For 7 crystals with the cubic perovskite structure that contain oxygen, band gap and lattice parameter a were calculated with PBE in Quantum ESPRESSO and are tabulated below.

| crystal | band gap (eV) | a (Å) |
|---|---|---|
| LaMnO3 | 0.0 | 3.903 |
| LiNbO3 | 1.7 | 3.955 |
| NaNbO3 | 1.6 | 3.978 |
| NaTaO3 | 2.3 | 3.979 |
| KNbO3 | 1.5 | 4.025 |
| RbNbO3 | 1.5 | 4.069 |
| CsNbO3 | 1.4 | 4.144 |

Of all entries, NaTaO3 has the largest band gap, at 2.3 eV, and LaMnO3 the smallest, at 0.0 eV. In this set, the lattice parameter a does not follow the band gap in any clear way.